# Point defects in crystals that contain strontium: calculated density of states near the Fermi level and maximum atomic spin moment

The table below lists the density of states near the Fermi level and maximum atomic spin moment of 8 point defects in crystals that contain strontium, calculated with r2SCAN in the unnamed plane-wave code. Structures used here had been relaxed beforehand with PBEsol.

```
crystal      crystal structure                        defect  DOS within 0.4 eV of the Fermi level (states/eV per atom)  max. spin moment of an atom (μB)
Sr2HfRuO6                 I4/m    Pb-doped, cell of 30 atoms                                                       0.24                              1.13
SrRuO3                    Imma     K-doped, cell of 30 atoms                                                       0.23                              1.18
Sr2ZrRuO6                 I4/m  Sr vacancy, cell of 29 atoms                                                       0.12                              1.42
Ba3SrCo4O12                 Pm                      12.5% Fe                                                       0.32                              2.10
Sr2Ni2SiGe                Pmm2                      12.5% Fe                                                       0.71                              2.53
SrFe2As2                I4/mmm  As vacancy, cell of 24 atoms                                                       0.74                              2.57
Sr2TiFeO6               P4/mmm    Pt-doped, cell of 40 atoms                                                       0.09                              3.23
Sr3Fe2Cl2O5             I4/mmm                        25% Te                                                       0.25                              3.49
```

Of all entries, the As vacancy in SrFe2As2 has the highest density of states near the Fermi level at 0.74 states/eV per atom, while Pt-doped Sr2TiFeO6 has the lowest at 0.09 states/eV per atom. In this set, knowing the maximum atomic spin moment of a crystal says little about its density of states near the Fermi level. Splitting the table, the 3 crystals that contain ruthenium average 0.20 states/eV per atom in density of states near the Fermi level, while the remaining ones average 0.42 states/eV per atom.